Crystals that contain niobium: computed volume per atom and density

Below you will find volume per atom and density of 15 crystals that contain niobium. The numbers come from PET-OMat-S calculations run in UPET 0.3.1. Unlike the other columns, mean atomic mass follows from the chemical formula alone. These results say nothing about whether each crystal can be made. A few of them exist only on paper.

| crystal | mean atomic mass (u) | volume per atom (Å³) | density (g/cm³) |
|---|---|---|---|
| LiNbO3 (P2_1/c) | 30 | 12.580 | 3.903 |
| LiNbO3 (R3m) | 30 | 13.040 | 3.765 |
| YNbO4 (P2_1) | 41 | 12.416 | 5.479 |
| ZrNb2Cr2N5 (Imm2) | 45 | 10.458 | 7.162 |
| Zr2HfNbO8 (Pmm2) | 48 | 11.321 | 7.112 |
| NbCoNiSi2 (I-4m2) | 53 | 12.929 | 6.851 |
| HfTiNbN3 (I4mm) | 60 | 10.916 | 9.160 |
| TaNb2CN2 (C2) | 68 | 11.240 | 10.016 |
| TaNbCN (P-6) | 75 | 11.975 | 10.395 |
| Nb4Se3S (P-6m2) | 80 | 17.591 | 7.559 |
| CsNaNbSe2 (P3m1) | 81 | 29.550 | 4.571 |
| NbMoAs4 (P2/m) | 81 | 17.865 | 7.568 |
| HfNbSiGe (P2_1/m) | 93 | 17.034 | 9.069 |
| TaNb (P4/nmm) | 137 | 18.273 | 12.443 |
| TaNbRe2 (C2/m) | 162 | 16.457 | 16.302 |

In most cases a higher density goes along with a higher mean atomic mass. HfTiNbN3 goes against this: its density is higher than that of CsNaNbSe2 (9.160 g/cm³ against 4.571 g/cm³), yet its mean atomic mass is lower (60 u against 81 u).

For CsNaNbSe2, the larger volume per atom (29.550 Å³, versus 10.916 Å³ for HfTiNbN3) is what makes it less dense, even though its atoms are heavier on average. The same kind of exception shows up for TaNb2CN2 and NbMoAs4. Although TaNb2CN2 has the higher density of the two (10.016 g/cm³ vs. 7.568 g/cm³), its mean atomic mass of 68 u is lower than the 81 u of NbMoAs4. Even with heavier atoms, NbMoAs4 comes out less dense than TaNb2CN2. That is down to volume per atom: 17.865 Å³ for NbMoAs4 versus 11.240 Å³ for TaNb2CN2. The density is highest for TaNbRe2, at 16.302 g/cm³, and lowest for LiNbO3 (R3m), at 3.765 g/cm³.